Crystals that contain aluminium: effective electron mass and minimum direct gap

The effective electron mass and minimum direct gap shown below were not measured but calculated, with PBE+D3 in Quantum ESPRESSO, for 9 crystals that contain aluminium. Before these calculations, the crystal structures had already been relaxed with a different method, PBEsol. The mean atomic mass in the table is not a result of the calculations. It follows directly from the chemical formula.

| crystal | mean atomic mass (u) | electron mass (mₑ) | minimum direct gap (eV) |
|---|---|---|---|
| AlBP2 (R3m) | 24.9 | 0.330 | 1.49 |
| AlInO3 (R3m) | 38.0 | 0.270 | 2.49 |
| Al2AsP (R3m) | 40.0 | 0.321 | 2.23 |
| Al2GaIn2N5 (R3m) | 42.3 | 0.132 | 0.76 |
| InAlN2 (Cm) | 42.5 | 0.163 | 1.14 |
| AlAgCl4 (P-42c) | 46.1 | 0.449 | 3.69 |
| AlInP2 (R3m) | 50.9 | 0.326 | 1.60 |
| Al3Sb2As (P3m1) | 66.6 | 0.101 | 0.43 |
| Al3In4As4P3 (R3m) | 66.6 | 0.061 | 0.50 |

There is a clear trend between the effective electron mass and the minimum direct gap. On the whole, the crystals with a larger effective electron mass also show a larger minimum direct gap. Not every pair follows the trend, however. AlBP2 has a larger effective electron mass than AlInO3, with 0.330 mₑ compared with 0.270 mₑ, but its minimum direct gap of 1.49 eV is smaller than the 2.49 eV of AlInO3. If we sort the table by minimum direct gap, AlAgCl4 comes out on top with 3.69 eV, and Al3Sb2As sits at the bottom with 0.43 eV.